For 10 point defects in crystals that contain oxygen we calculated the maximum atomic spin moment and maximum gap near the Fermi level with PBE, using VASP. The results are collected in the table below.

| crystal | crystal structure | defect | max. spin moment of an atom (μB) | max. gap near the Fermi level (eV) |
|---|---|---|---|---|
| HfO2 | P2_1/c | 6.25% N | 0.4 | 3.202 |
| Al3GaO6 | R3 | Al vacancy (site 1 of 3), cell of 39 atoms | 0.4 | 4.257 |
| CeO2 | fluorite | Nd-doped, cell of 24 atoms | 2.2 | 0.581 |
| In2O3 | Pbca | Zn-doped, cell of 40 atoms | 0.1 | 0.683 |
| TaNbAl2N4O2 | P1 | 12.5% C | 0.3 | 1.333 |
| LiSiNO | Pca2_1 | Mn-doped, cell of 32 atoms | 3.8 | 1.403 |
| Sr3P2O8 | R-3m | Sr vacancy (10-fold site), cell of 51 atoms | 0.2 | 5.503 |
| Zr3HfO8 | Pmm2 | Sb-doped, cell of 24 atoms | 0.2 | 1.880 |
| BaZrO3 | cubic perovskite | Fe-doped, cell of 40 atoms | 3.3 | 0.876 |
| SnO2 | P3_121 | 16.7% Ga | 0.4 | 0.741 |

We find no evident correlation between the maximum gap near the Fermi level and the maximum atomic spin moment across these crystals. Mn-doped LiSiNO shows the largest maximum atomic spin moment (3.8 μB) and Zn-doped In2O3 the smallest (0.1 μB).